Calculated outward shift of the neighbours, maximum atomic spin moment and gap between filled and empty levels of point defects in crystals that contain selenium

Listed here are 6 point defects in crystals that contain selenium with their outward shift of the neighbours, maximum atomic spin moment and gap between filled and empty levels. The values come from calculations with PBE, run in VASP 6.6.1.

| crystal | crystal structure | defect | mean outward shift of neighbours (Å) | max. spin moment of an atom (μB) | gap between filled and empty levels (eV) |
|---|---|---|---|---|---|
| Mg3Cd3SeS5 | P3m1 | Mg vacancy (next to 1 S and 3 Se), cell of 35 atoms | -0.043 | 0.291 | 0.000 |
| GeSb2Te2Se2 | – | Ge-on-Sb antisite (next to 6 Te), sheet, cell of 28 atoms | -0.062 | 0.124 | 0.000 |
| RuTeSe | Pmn2_1 | Ru-on-Se antisite, cell of 24 atoms | -0.084 | 1.080 | 0.133 |
| Sc2MnSe4 | spinel | Sc vacancy, cell of 27 atoms | 0.073 | 4.114 | 0.000 |
| Sc4Se3S3 | – | Sc vacancy (site 1 of 2), sheet, cell of 19 atoms | 0.225 | 0.363 | 0.037 |
| Sc2SeC | R3m | C vacancy, cell of 27 atoms | 0.207 | 0.290 | 0.134 |

Between the Ru-on-Se antisite in RuTeSe, at -0.084 Å, and the Sc vacancy in Sc4Se3S3, at 0.225 Å, lie all other outward shifts of the neighbours of the table. No clear relation between gap between filled and empty levels and outward shift of the neighbours appears in this table.